For 15 crystals of four elements, the minimum direct gaps were calculated with r2SCAN using VASP, and the results are given below. The crystal structures were relaxed beforehand with PBEsol. The mean atomic mass is taken from the formula rather than from the calculations.

```
crystal     structure  mean atomic mass (u)  minimum direct gap (eV)
GaInAsP          Pmm2                 72.61                     0.77
CdSnTeSe          R3m                109.42                     1.05
Mg2ZnHgTe4         Cm                103.12                     1.35
Pb4Te2SeS         R3m                149.38                     1.43
Hg4Te2SeS          Cm                146.07                     1.44
Cs2SnPbCl6       P4/m                 80.44                     1.68
Na2TaNbO6      P4/mmm                 41.58                     2.47
HfTi2Pb3O9         Pm                 69.32                     2.55
SrCaTi2O6       I-42m                 31.94                     2.63
K3Nb3B2O12       P31m                 30.48                     2.81
LaV2InO8        I-4m2                 40.30                     2.90
TaGe2BiO6        Amm2                 63.12                     3.23
Sr2HfTiO6        Amm2                 49.76                     3.47
ScAl2BiO6          R3                 40.39                     3.50
ZrHfGe2O8        C222                 45.25                     3.72
```

A larger minimum direct gap is, as a rule, accompanied by a lower mean atomic mass. Compare ZrHfGe2O8 and K3Nb3B2O12: the minimum direct gap is 3.72 eV for ZrHfGe2O8 and 2.81 eV for K3Nb3B2O12, while the mean atomic mass is 45.25 u and 30.48 u. So the crystal with the larger minimum direct gap here has the higher mean atomic mass. Of the crystals, 9 contain oxygen. Their mean minimum direct gap is 3.03 eV, compared with 1.29 eV for the remainder.